Collected here are the density, transverse speed of sound, longitudinal speed of sound and mean nearest-neighbour distance of 9 crystals that contain lead, as obtained from PET-OMAD-S calculations in UPET.

```
crystal,density (g/cm³),transverse speed of sound (km/s),longitudinal speed of sound (km/s),mean nearest-neighbour distance (Å)
Mg2PbSe2S (Cmc2_1),4.410,1.215,3.04,2.535
SnPb3Te4 (Pm-3m),7.896,1.629,3.02,3.204
SnPb4Te5 (I4/mmm),7.984,1.603,2.93,3.191
La2Cu2SnPb (P-6m2),8.392,1.943,3.60,2.881
CaPbS2 (P4/mmm),5.333,2.421,4.29,2.894
LaAgPb2 (P4/nmm),10.274,1.388,2.75,3.145
SnPbTe2 (P4/mmm),7.465,1.678,3.08,3.185
SiGe2Pb (I-42d),6.128,2.096,3.85,2.491
Ge5SnPb4 (I-4),7.011,1.443,2.98,2.699
```

With 2.421 km/s, CaPbS2 shows the highest transverse speed of sound of the set, whereas Mg2PbSe2S, at 1.215 km/s, shows the lowest transverse speed of sound. On the whole, a higher longitudinal speed of sound goes with a higher transverse speed of sound in this table. An exception to the tendency is found in Mg2PbSe2S and SnPb4Te5, where the longitudinal speed of sound is higher for Mg2PbSe2S (3.04 km/s versus 2.93 km/s) while the transverse speed of sound of Mg2PbSe2S is lower (1.215 km/s versus 1.603 km/s).